Table of volume per atom and density of states near the Fermi level for crystals that contain ruthenium

Listed here are 17 crystals that contain ruthenium with their volume per atom and density of states near the Fermi level. The values were calculated with optB86b-vdW, using VASP.

| crystal | structure | volume per atom (Å³) | DOS within 0.2 eV of the Fermi level (states/eV per atom) |
|---|---|---|---|
| AlRu7 | Fm-3m | 13.61 | 1.169 |
| CoRu2 | Fmmm | 13.12 | 1.628 |
| NiRu | R-3m | 12.27 | 1.321 |
| Ru3GaC | Pm-3m | 12.84 | 0.950 |
| Ba2RuBO6 | Fm-3m | 11.34 | 0.420 |
| Ru2P | antifluorite | 14.08 | 1.259 |
| Sc4Al3Ru | Im-3m | 18.25 | 0.608 |
| AlRu | P3m1 | 14.33 | 0.607 |
| LaRu3Si2 | P6/mmm | 16.63 | 0.882 |
| Ba2AlRuO6 | Fm-3m | 12.31 | 0.251 |
| RhRu | R-3m | 13.66 | 1.033 |
| NbRu | CsCl type | 15.82 | 1.612 |
| AgRu | R-3m | 15.15 | 1.344 |
| CuAgIrRu | P3m1 | 14.30 | 0.778 |
| ZrRu3C | Pm-3m | 13.52 | 0.308 |
| RhRu3 | Cu3Au type | 13.62 | 0.981 |
| TiRu | CsCl type | 14.34 | 0.262 |

No consistent connection between the density of states near the Fermi level and the volume per atom can be seen among these crystals. With a density of states near the Fermi level of 0.608 states/eV per atom, Sc4Al3Ru nearly matches AlRu (0.607 states/eV per atom). Its volume per atom of 18.25 Å³, however, is clearly different from the 14.33 Å³ of AlRu.